Here are band gap and effective electron mass for 13 crystals of three elements. Every value was calculated with PBE, using FLEUR. The crystal structures had been relaxed with PBEsol before these calculations.

<table>
<tr><th>crystal</th><th>structure</th><th>band gap (eV)</th><th>electron mass (mₑ)</th></tr>
<tr><td>K4CdAs2</td><td>R-3m</td><td>0.707</td><td>0.24</td></tr>
<tr><td>Cd2BrCl3</td><td>P-6m2</td><td>1.103</td><td>0.25</td></tr>
<tr><td>Li3AgBr4</td><td>Pm-3m</td><td>1.174</td><td>0.26</td></tr>
<tr><td>HfGeO4</td><td>P-4m2</td><td>1.191</td><td>0.26</td></tr>
<tr><td>CdPbTe2</td><td>P3m1</td><td>0.764</td><td>0.31</td></tr>
<tr><td>MgSiO3</td><td>R32</td><td>5.118</td><td>0.39</td></tr>
<tr><td>Li2CuCl3</td><td>P-3m1</td><td>2.454</td><td>0.43</td></tr>
<tr><td>NaLiH2</td><td>P4/mmm</td><td>3.721</td><td>0.47</td></tr>
<tr><td>Ba4SeO3</td><td>Pm-3m</td><td>1.875</td><td>0.47</td></tr>
<tr><td>SrTiO3</td><td>cubic perovskite</td><td>1.891</td><td>0.54</td></tr>
<tr><td>BaSrF4</td><td>P4/mmm</td><td>6.616</td><td>0.56</td></tr>
<tr><td>SrTiO3</td><td>P4mm</td><td>1.900</td><td>0.57</td></tr>
<tr><td>La4Hf3O12</td><td>R-3</td><td>4.305</td><td>1.66</td></tr>
</table>

Of all entries, La4Hf3O12 shows the largest effective electron mass, 1.66 mₑ, and K4CdAs2 the smallest, 0.24 mₑ. There is a tendency for effective electron mass and band gap to rise together: where the effective electron mass is larger, the band gap is usually larger too. An exception shows up with SrTiO3 (cubic perovskite), whose effective electron mass of 0.54 mₑ is larger than that of MgSiO3 (0.39 mₑ). Its band gap, 1.891 eV, is nonetheless smaller than the 5.118 eV of MgSiO3. One more exception concerns SrTiO3 (P4mm) and NaLiH2. The effective electron mass is 0.57 mₑ for SrTiO3 (P4mm) and 0.47 mₑ for NaLiH2, so the effective electron mass of SrTiO3 (P4mm) is larger. Even so, SrTiO3 (P4mm) ends up with a band gap of 1.900 eV, which is smaller than the 3.721 eV of NaLiH2. As a rule, PBE underestimates band gaps compared with measurement.